VASP 6.6.1 was used with rev-vdW-DF2 to calculate the maximum gap near the Fermi level, distance to the site's neighbours and change in volume per atom of the 9 point defects in crystals that contain selenium tabulated below.

| crystal | crystal structure | defect | max. gap near the Fermi level (eV) | mean distance to neighbours (Å) | change in volume (%) |
|---|---|---|---|---|---|
| InSe | R3m | Ni-doped, cell of 28 atoms | 0.335 | 2.616 | -5.47 |
| BiSbTe2Se | R3m | Zn-doped, cell of 35 atoms | 0.302 | 3.094 | -0.91 |
| WMoTe2SeS | Cm | Ta-doped, cell of 24 atoms | 0.553 | 2.660 | 0.41 |
| Hf2Se3S | Pm | Te-doped, cell of 24 atoms | 0.281 | 2.880 | 1.80 |
| ZrSe2 | CdI2 type | La-doped, cell of 27 atoms | 0.311 | 2.924 | 2.56 |
| WMo3Te6Se2 | Pm | 8.33% Bi | 0.570 | 2.878 | -0.16 |
| Mo4Te7Se | P3m1 | W-doped, cell of 36 atoms | 0.456 | 2.731 | 0.01 |
| HgSe | P3_221 | Te-doped, cell of 24 atoms | 0.566 | 2.717 | 1.65 |
| SiSe2 | Ibam | P-doped, cell of 36 atoms | 0.940 | 2.244 | -0.88 |

- In most cases, the entries with a larger distance to the site's neighbours are those with a smaller maximum gap near the Fermi level.
- WMo3Te6Se2 with 8.33% Bi and Ni-doped InSe go against this tendency. The distance to the site's neighbours of WMo3Te6Se2 with 8.33% Bi is larger (2.878 Å compared with 2.616 Å), but its maximum gap near the Fermi level, at 0.570 eV, is larger than the 0.335 eV of Ni-doped InSe.
- At 0.940 eV, the maximum gap near the Fermi level of P-doped SiSe2 is the largest in the table, whereas that of Te-doped Hf2Se3S, at 0.281 eV, is the smallest.
- Te-doped Hf2Se3S (2.880 Å) and WMo3Te6Se2 with 8.33% Bi (2.878 Å) are almost matched in distance to the site's neighbours, yet their maximum gap near the Fermi level differs noticeably, at 0.281 eV and 0.570 eV respectively.